This section reports distance to the site's neighbours, substitution energy and change in volume per atom of 12 zinc-doped crystals, computed with PBE in the unnamed plane-wave code.

```
crystal,crystal structure,defect,mean distance to neighbours (Å),substitution energy (eV),change in volume (%)
Mg5Al3,Amm2,"Zn-doped, cell of 64 atoms",3.042,-0.084,-0.1
AlAg6Bi,Pmm2,"Zn-doped, cell of 32 atoms",2.956,0.140,-0.1
Al3Ga2,C2/m,"Zn-doped, cell of 40 atoms",2.881,0.036,-0.4
TiPt,Pmma,"Zn-doped, cell of 32 atoms",2.825,1.322,0.0
AlPt,P2_13,"Zn-doped, cell of 32 atoms",2.673,1.223,0.1
GaSb,zinc blende,"Zn-doped, cell of 32 atoms",2.650,0.274,-0.7
CaSiGe,R3m,"Zn-doped, cell of 36 atoms",2.517,0.529,0.9
MgNi4S8,R-3m,"Zn-doped, cell of 26 atoms",2.436,-0.475,2.5
SrMn2O4,I4_1/a,"Zn-doped, cell of 28 atoms",2.007,2.139,0.3
BN,zinc blende,"Zn-doped, cell of 54 atoms",1.822,7.206,3.1
Ba2NaCu2AgO4,P-1,"Zn-doped, cell of 30 atoms",1.820,0.524,2.4
Mg3BN3,P6_3/mmc,"Zn-doped, cell of 56 atoms",1.793,3.608,1.3
```

In general, the distance to the site's neighbours is smaller where the change in volume per atom is larger. The relation is a tendency, not a rule. The tendency does not hold for Zn-doped Mg5Al3 compared with Zn-doped GaSb. With a larger change in volume per atom (-0.1 %, against -0.7 % for Zn-doped GaSb), Zn-doped Mg5Al3 has a larger distance to the site's neighbours, 3.042 Å against 2.650 Å. Averaged over the 4 crystals that contain aluminium, the change in volume per atom is -0.1 %, against 1.2 % for the remaining crystals.